This table holds calculated electron affinity and minimum direct gap for 7 sheets that contain oxygen. The method is r2SCAN+D4, the program VASP 6.6.1. The crystal structures come from an earlier relaxation with PBE+D3(BJ).

| crystal | form | electron affinity (eV) | minimum direct gap (eV) |
|---|---|---|---|
| SI2O6 | 2 layers | 5.3 | 2.44 |
| BiClO | single layer | 4.6 | 3.92 |
| Bi4BrCl3O4 | single layer | 4.6 | 3.11 |
| AlOF | 2 layers | 1.9 | 6.51 |
| LiIO4 | 4 layers | 6.6 | 2.32 |
| MgH2O2 | 2 layers | 0.6 | 4.13 |
| CaCdH4O4 | 3 layers | 1.5 | 3.38 |

Of all entries, AlOF has the largest minimum direct gap (6.51 eV) and LiIO4 the smallest (2.32 eV). Electron affinity and minimum direct gap tend to move in opposite directions, a larger electron affinity mostly paired with a smaller minimum direct gap. Exceptions exist. For BiClO, the electron affinity is 4.6 eV and the minimum direct gap 3.92 eV, for CaCdH4O4 they are 1.5 eV and 3.38 eV, so the electron affinity of BiClO is larger while its minimum direct gap is larger.